Collected here are 7 crystals of three elements together with their formation energy, mean nearest-neighbour distance, Young's modulus and elastic constant C44, as calculated in MACE 0.3.16 with MACE-MPA-0.

| crystal | structure | formation energy (eV/atom) | mean nearest-neighbour distance (Å) | Young's modulus (GPa) | C44 (GPa) |
|---|---|---|---|---|---|
| HfTaC2 | P4/nmm | -0.864 | 2.2430 | 559.4 | 208.75 |
| Mg2PCl | R3m | -0.884 | 2.4571 | 23.6 | 6.52 |
| ZrPdSi | P-62m | -0.947 | 2.6155 | 200.0 | 118.94 |
| Nb6GaIn | Pm-3 | -0.094 | 2.6643 | 150.6 | 53.98 |
| BaCd3S4 | Pm-3m | -0.727 | 2.9051 | 60.2 | 19.02 |
| NaGa2Cd | Heusler | -0.034 | 3.0414 | 25.0 | 16.16 |
| LaYTe3 | P3m1 | -1.388 | 3.1553 | 28.2 | 21.83 |

The highest elastic constant C44 belongs to HfTaC2 (208.75 GPa) and the lowest to Mg2PCl (6.52 GPa). On the whole, the elastic constant C44 is higher where the Young's modulus is higher, although the rule is not strict. Not every pair fits, however. Compared with LaYTe3, BaCd3S4 has the higher Young's modulus, 60.2 GPa against 28.2 GPa, and still its elastic constant C44 of 19.02 GPa is lower than the 21.83 GPa of LaYTe3.